The band gaps in this table were calculated for 11 crystals of space group Cm that contain nitrogen with AM05. The calculations were run in VASP. The structures used here were not relaxed with the same method. They had been relaxed with PBEsol first. The mean atomic mass is listed for reference. It was not computed. It is fixed by the formula.

| crystal | band gap (eV) | mean atomic mass (u) |
|---|---|---|
| Y3ScGa2N6 | 1.8 | 44.6 |
| AlIn2BN4 | 0.7 | 40.4 |
| ScGa2In3N6 | 0.9 | 51.1 |
| TaCrN2 | 0.0 | 65.2 |
| NaLi2Sc3N3Cl3 | 3.5 | 26.7 |
| Sc2AlBN4 | 2.2 | 23.0 |
| Ga2PN | 0.0 | 46.1 |
| CrWN2 | 0.0 | 66.0 |
| CrMoN2 | 0.0 | 44.0 |
| B2AsN | 1.9 | 27.6 |
| ScGa2B3N6 | 2.4 | 25.1 |

Now compare mean atomic mass and band gap. Crystals with a higher mean atomic mass mostly have a smaller band gap. This is a tendency, not a strict rule. Here is a case that breaks the rule. ScGa2In3N6 has a mean atomic mass of 51.1 u, CrMoN2 one of 44.0 u. So the mean atomic mass is higher for ScGa2In3N6. Its band gap is 0.9 eV, though, and that is larger than 0.0 eV for CrMoN2.